Here I have collected density of states near the Fermi level and mean nearest-neighbour distance for 9 films with (001) faces that contain silver. All values were calculated with PBEsol, using the unnamed plane-wave code.

```
crystal          crystal structure                     film  DOS within 0.2 eV of the Fermi level (states/eV per atom)  mean nearest-neighbour distance (Å)
ZrHfAg(001)                      –  12 Å, Hf at the surface                                                      1.555                                2.944
Zr2Ag(001)                  I4/mmm                   11.9 Å                                                      1.359                                2.961
Ti2Ag3(001)                      –  10 Å, Ti at the surface                                                      1.282                                2.846
Fe2Ag3(001)                      –  10 Å, Fe at the surface                                                      1.134                                2.719
In5Ag2(001)                   C2/m                   14.2 Å                                                      0.441                                2.919
Mg2AgHg3(001)                    –  14 Å, Ag at the surface                                                      0.390                                2.845
Cu2Ag2SnSb(001)                  –  13 Å, Sb at the surface                                                      0.372                                2.686
Cu2AgSn(001)                  Cmcm                    8.8 Å                                                      0.303                                2.677
Ag(001)                          –  10 Å, Ag at the surface                                                      0.256                                2.842
```

Crystals with a higher density of states near the Fermi level tend to have a larger mean nearest-neighbour distance as well, though not in every case. Compare Fe2Ag3(001) and Mg2AgHg3(001): density of states near the Fermi level 1.134 states/eV per atom and 0.390 states/eV per atom, mean nearest-neighbour distance 2.719 Å and 2.845 Å. Here the crystal with the higher density of states near the Fermi level has the smaller mean nearest-neighbour distance, against the trend. Cu2Ag2SnSb(001) and Ag(001) form another exception: Cu2Ag2SnSb(001) has the higher density of states near the Fermi level (0.372 states/eV per atom against 0.256 states/eV per atom), yet its mean nearest-neighbour distance, 2.686 Å, is smaller than the 2.842 Å of Ag(001). Of all entries, ZrHfAg(001) shows the highest density of states near the Fermi level (1.555 states/eV per atom) and Ag(001) the lowest (0.256 states/eV per atom).